# Crystals of four elements: computed volume per atom, density and formation energy

The table lists 13 crystals of four elements. For each, it gives the volume per atom, density and formation energy. The values were calculated with r2SCAN+rVV10+SOC in the unnamed plane-wave code. These were calculated crystals. The calculations did not show that all can be made, and some exist only on paper.

```
crystal	structure	volume per atom (Å³)	density (g/cm³)	formation energy (eV/atom)
SiH9C3Cl	P2_1/m	10.77	1.196	-0.3829
InGe2SbS5	P3m1	22.11	4.523	-0.4063
CaCdPF	P4/nmm	18.14	4.633	-1.9606
Ga2Cu2TeS3	C2	20.30	5.014	-0.6154
InGe2BiS5	P3m1	22.40	5.184	-0.4145
GaCuTeS	Cc	22.31	5.451	-0.5035
Ga2Cu2Te3S	C2	24.56	5.760	-0.3972
MgBePb2As4	I-4	25.70	6.035	-0.1381
GeBi2Te2S2	Imm2	29.93	6.420	-0.1350
In2GeSb2Te7	P3m1	30.98	6.428	-0.2121
BiSbTe2S	R3m	30.44	6.742	-0.1723
GeBi2Sb2Te7	P3m1	32.50	6.928	-0.1336
TaNbAl10Pt4	Cmmm	15.10	9.102	-0.6268
```

- We saw a tendency in the table. Where the formation energy was higher, the volume per atom was mostly larger too.
- SiH9C3Cl went against this. Its formation energy was higher than that of GaCuTeS (-0.3829 eV/atom against -0.5035 eV/atom). Yet its volume per atom was smaller: 10.77 Å³ against 22.31 Å³.
- The mean volume per atom was 27.29 Å³ for the 7 crystals that contain tellurium. It was 19.04 Å³ for all other crystals.
- Of all the crystals, GeBi2Sb2Te7 reached the largest volume per atom: 32.50 Å³. SiH9C3Cl had the smallest volume per atom: 10.77 Å³.